## Crystals that contain nitrogen: density, formation energy and mean nearest-neighbour distance

This table gives calculated values of density, formation energy and mean nearest-neighbour distance for 19 crystals that contain nitrogen. The calculations were done with rev-vdW-DF2 in CP2K. Bear in mind that the mean atomic mass needs no calculation of this kind, since it comes straight from the formula.

```
crystal         structure  density (g/cm³)  formation energy (eV/atom)  mean atomic mass (u)  mean nearest-neighbour distance (Å)
ZrHf4N5              Immm            12.50                     -2.0582                 87.52                                 2.25
ZrHfN2             P4/mmm            10.45                     -2.0301                 74.43                                 2.28
ZrHf2Ti3N6             Cm             8.69                     -1.9918                 56.32                                 2.14
ScN             NiAs type             4.17                     -1.8718                 29.48                                 2.27
Ti2NbN3              Pmmn             6.44                     -1.7514                 38.44                                 2.12
TiNbN2               Pmm2             6.75                     -1.4798                 42.20                                 2.18
TaV2N3              P-6m2             9.61                     -1.3957                 54.14                                 2.10
Sc6Al3GaIn2N12        P-1             5.23                     -1.3462                 34.09                                 2.17
HfWN2                  Cm            14.89                     -1.1203                 97.59                                 2.20
HfWCN                P3m1            14.85                     -0.8932                 97.09                                 2.19
Al2GaInN4           P-42m             5.04                     -0.8607                 36.82                                 1.96
ZrMoCN               P3m1             7.58                     -0.5492                 53.30                                 2.23
CaScH2N             P-6m2             1.81                     -0.5304                 20.21                                 2.18
InAlN2               R-3m             6.54                     -0.4955                 42.45                                 2.16
Zn3MoN4            Pmn2_1             5.81                     -0.3407                 43.51                                 1.94
Ge3N4               I-43d             5.55                     -0.0831                 39.13                                 1.87
ZnSiN2              P-6m2             4.24                      0.3258                 30.37                                 1.82
AuCSN                 R3m             5.02                      0.4516                 63.76                                 1.52
Al2B2SbN3           P-6m2             3.47                      1.9152                 29.92                                 2.18
```

In most cases, a crystal whose mean atomic mass is higher also has a higher density. Compare AuCSN with TiNbN2. Although AuCSN has the higher mean atomic mass of the two (63.76 u and 42.20 u), its density of 5.02 g/cm³ is lower than the 6.75 g/cm³ of TiNbN2. Although the atoms in AuCSN are heavier than those in TiNbN2, AuCSN is less dense. This is because each atom has more room, 21.1 Å³ compared with 10.4 Å³, and density is mean atomic mass divided by volume per atom. Of the crystals in the table, HfWN2 has the highest density, at 14.89 g/cm³, and CaScH2N has the lowest, at 1.81 g/cm³.